Calculations with PBEsol in VASP 6.6.1 provided the mean nearest-neighbour distance, formation energy and bulk modulus of 10 crystals that contain gallium, which are listed in the table below.

| crystal | structure | mean nearest-neighbour distance (Å) | formation energy (eV/atom) | bulk modulus (GPa) |
|---|---|---|---|---|
| AlGa3H12 | R-3m | 1.73 | 0.1544 | 32.68 |
| MgGa2GeN4 | Pmm2 | 1.89 | -0.5924 | 164.67 |
| Ga4C3 | R-3m | 2.00 | 0.4971 | 147.46 |
| SrGaSnH | P3m1 | 2.17 | -0.5105 | 44.24 |
| AlGa3SbAs3 | P3m1 | 2.48 | -0.2273 | 62.83 |
| Li2GaPTe | P4/mmm | 2.55 | -0.4693 | 41.99 |
| AlGaIn2Sb4 | Pm | 2.69 | -0.0839 | 46.53 |
| GaInSb2 | I-42d | 2.70 | -0.0934 | 47.10 |
| Ga2TeS | P4/mmm | 2.76 | -0.2562 | 65.32 |
| GaSb | rock salt | 2.85 | 0.0274 | 65.39 |

The bulk modulus and the mean nearest-neighbour distance show no clear relation in this table.